Crystals of space group R3m compared by elastic constant C11, transverse speed of sound, elastic constant C33 and elastic constant C44

Below are the elastic constant C11, transverse speed of sound, elastic constant C33 and elastic constant C44 of 8 crystals of space group R3m, all calculated in GPAW at the PBE level.

| crystal | C11 (GPa) | transverse speed of sound (km/s) | C33 (GPa) | C44 (GPa) |
|---|---|---|---|---|
| GaAlAs2 | 125 | 3.0 | 132 | 35.14 |
| BaCeO2F2 | 123 | 2.3 | 143 | 47.13 |
| MgCdTe2 | 55 | 1.7 | 57 | 11.38 |
| Si6GeSn | 151 | 3.9 | 156 | 47.21 |
| GeS | 105 | 2.6 | 35 | 36.44 |
| Si6SnC | 173 | 4.2 | 180 | 53.01 |
| YScN2 | 186 | 2.9 | 211 | 26.86 |
| GeSnS2 | 90 | 2.1 | 34 | 26.01 |

The transverse speed of sound mostly rises with the elastic constant C11: a higher elastic constant C11 tends to come with a higher transverse speed of sound. Compare YScN2 and Si6GeSn: the elastic constant C11 is 186 GPa against 151 GPa, so higher for YScN2, but the transverse speed of sound of YScN2, 2.9 km/s, is lower than the 3.9 km/s of Si6GeSn. The highest transverse speed of sound belongs to Si6SnC (4.2 km/s), the lowest to MgCdTe2 (1.7 km/s). The 3 crystals that contain tin have a mean transverse speed of sound of 3.4 km/s, the others one of 2.5 km/s.